Here you'll find 13 aluminium vacancies. For each, the maximum shift of a host atom and outward shift of the neighbours were calculated with PBE in VASP 6.6.1.

```
crystal,crystal structure,defect,max. shift of a host atom (Å),mean outward shift of neighbours (Å)
Al5Ga3Sb4P4,R3m,"Al vacancy (site 3 of 5), cell of 47 atoms",2.1,-0.5
AlBN2,Cm,"Al vacancy (5-fold site), −0.5% biaxial strain in the (001) plane, cell of 31 atoms",0.6,0.0
Al6Sb2As3P,Cm,"Al vacancy (site 2 of 6), cell of 35 atoms",0.5,-0.2
YAl3O6,C2/m,"Al vacancy (5-fold site), cell of 29 atoms",0.5,0.1
AlInSbP,R3m,"Al vacancy, cell of 27 atoms",0.4,-0.3
ScAlGa2N4,P-42m,"Al vacancy, cell of 31 atoms",0.3,0.3
Al2GaN3,P3m1,"Al vacancy (site 2 of 2), +2% biaxial strain in the (0001) plane, cell of 23 atoms",0.3,0.3
AlGa2InO6,R3,"Al vacancy, cell of 39 atoms",0.2,0.2
TiTaNbAl9,Fmm2,"Al vacancy (next to 8 Al, 2 Ta and 2 Ti), cell of 35 atoms",0.2,0.0
LaAlO3,I4/mcm,"Al vacancy, cell of 39 atoms",0.2,0.1
Al4GaP5,R3m,"Al vacancy (site 3 of 4), cell of 29 atoms",0.1,-0.1
AlCu,R-3m,"Al vacancy, cell of 31 atoms",0.1,0.0
AlAg,R-3m,"Al vacancy, cell of 31 atoms",0.0,0.0
```

For this set, the outward shift of the neighbours and the maximum shift of a host atom look largely unrelated. On average, the outward shift of the neighbours is -0.3 Å for the 3 crystals that contain antimony and 0.1 Å for the rest.